# Crystals that contain aluminium: net spin moments per atom

This table covers 18 crystals that contain aluminium. It gives their net spin moments per atom, calculated with r2SCAN. The program was the unnamed code. Unlike the other columns, the mean atomic mass follows from the formula.

```
crystal	net moment per atom (μB)	mean atomic mass (u)
Mn2AlCo (F-43m)	2.000	48.95
DyAl2 (cubic Laves)	1.639	72.15
TbAl4 (Imma)	1.189	53.37
AlFe6SnC2 (Fm-3m)	1.141	50.48
Al3FeCo4 (Im-3m)	0.625	46.57
VAlAsN (P3m1)	0.524	41.71
Al2FeNi5 (I4/mmm)	0.520	50.41
TiAlCu (Imma)	0.438	46.13
V6AlSn (Pm-3)	0.326	56.42
Ti4Al3CoCu8 (P4/mmm)	0.325	52.48
Al3Co8Si5 (P1)	0.297	43.30
AlNi3 (Cu3Au type)	0.223	50.77
Al2FeNi (Heusler)	0.196	42.13
Ti2Al8NiCu (P4/mmm)	0.147	36.15
TiAl3Co4 (Im-3m)	0.125	45.57
TiAl10W (P312)	0.099	41.79
TiTa8AlC6 (P-6m2)	0.081	99.66
Al6CoIr5 (Cmmm)	0.062	98.49
```

The net spin moment per atom ranges from 0.062 μB for Al6CoIr5 to 2.000 μB for Mn2AlCo. In this table the mean atomic mass and the net spin moment per atom show no clear relation. Of the crystals listed, 6 contain titanium. Mean net spin moment per atom: 0.203 μB. Mean for the remainder: 0.729 μB. A close mean atomic mass does not imply a close net spin moment per atom. For TbAl4 the values are 53.37 u and 1.189 μB. For Ti4Al3CoCu8 they are 52.48 u and 0.325 μB.